# Computed ionisation energy, electron affinity and band gap for a set of films with (110) faces

Using GPAW, we computed the ionisation energy, electron affinity and band gap of 8 films with (110) faces at the PBE+D3(BJ) level. The results are listed in the table. Prior to these calculations, the crystal structures were relaxed with LDA.

| crystal | crystal structure | film | ionisation energy (eV) | electron affinity (eV) | band gap (eV) |
|---|---|---|---|---|---|
| BeSe(110) | zinc blende | 9.0 Å | 5.9 | 1.7 | 4.22 |
| MgO(110) | – | 8 Å, Mg at the surface | 5.4 | 2.6 | 2.84 |
| Si2N2O(110) | Cmc2_1 | 9.3 Å | 6.4 | 2.7 | 3.71 |
| SiO2(110) | rutile | 5.9 Å | 7.9 | 3.8 | 4.16 |
| GaSb(110) | zinc blende | 10.7 Å | 4.5 | 4.0 | 0.49 |
| SiS2(110) | I-42d | 13.3 Å | 6.7 | 4.3 | 2.36 |
| Mg3Cd2O5(110) | – | 8 Å, Cd at the surface | 5.3 | 4.3 | 0.92 |
| ZnSnP2(110) | I-42d | 7.9 Å | 5.1 | 4.5 | 0.65 |

For the majority of entries, a crystal whose band gap is larger than that of another also has a higher ionisation energy. This trend is not without exceptions. BeSe(110) has a larger band gap than SiS2(110) (4.22 eV against 2.36 eV), yet its ionisation energy is lower (5.9 eV against 6.7 eV).